Computed shear modulus and volume per atom of crystals of space group Imm2 that contain oxygen

Given below: shear modulus and volume per atom of 8 crystals of space group Imm2 that contain oxygen. All values were calculated with SevenNet-0, using SevenNet 0.13.0.

```
crystal	shear modulus (GPa)	volume per atom (Å³)
ZrHfSiGeO8	106.6	10.876
ScTa2AlO8	92.0	11.388
Ti2NbSnO8	77.8	11.620
Sr2Ca2As2O	19.1	25.645
Sr2Ca2Sb2O	16.2	28.566
YNbO4	15.6	22.770
TiNbO4	14.8	18.642
Sr2Ca2Bi2O	12.8	30.157
```

Crystals with a higher shear modulus mostly have a smaller volume per atom. Sr2Ca2As2O and TiNbO4 go against this. Sr2Ca2As2O has the higher shear modulus (19.1 GPa against 14.8 GPa), yet its volume per atom is larger: 25.645 Å³ against 18.642 Å³. The volume per atom rises step by step along Sr2Ca2As2O 25.645 Å³, Sr2Ca2Sb2O 28.566 Å³, Sr2Ca2Bi2O 30.157 Å³, where one element is replaced by the next in its group. Average volume per atom of the 3 crystals that contain calcium: 28.123 Å³. Of the others: 15.059 Å³. The volume per atom is largest for Sr2Ca2Bi2O (30.157 Å³) and smallest for ZrHfSiGeO8 (10.876 Å³).